The table lists the minimum direct gaps of 13 crystals of space group R3m, which we calculate with r2SCAN+D3(BJ) in VASP. We take the crystal structures as relaxed with PBEsol and do not relax them again. The formula alone fixes the mean atomic mass, so the calculations do not affect it.

\begin{tabular}{lrr}
\hline
crystal & minimum direct gap (eV) & mean atomic mass (u) \\
\hline
SrSnNCl & 1.93 & 64 \\
Al2SbP & 0.87 & 52 \\
AlIn3N4 & 0.46 & 53 \\
InAlSb2 & 0.95 & 96 \\
ZnHgSe2 & 0.27 & 106 \\
In5As4P & 0.27 & 90 \\
Ga3In2As5 & 0.22 & 81 \\
Zn2AsI & 0.81 & 83 \\
CaSnNCl & 2.28 & 52 \\
BaSnNCl & 1.86 & 76 \\
Al5As3P2 & 2.59 & 42 \\
GaInAsP & 0.79 & 73 \\
Na2Li2TeSe & 2.76 & 44 \\
\hline
\end{tabular}

- Where the minimum direct gap is larger, the mean atomic mass is usually lower.
- One exception involves InAlSb2 and AlIn3N4. The minimum direct gap of InAlSb2 is larger (0.95 eV against 0.46 eV), but its mean atomic mass is higher (96 u against 53 u).
- Going down the group in CaSnNCl 2.28 eV, SrSnNCl 1.93 eV, BaSnNCl 1.86 eV, the minimum direct gap decreases every time.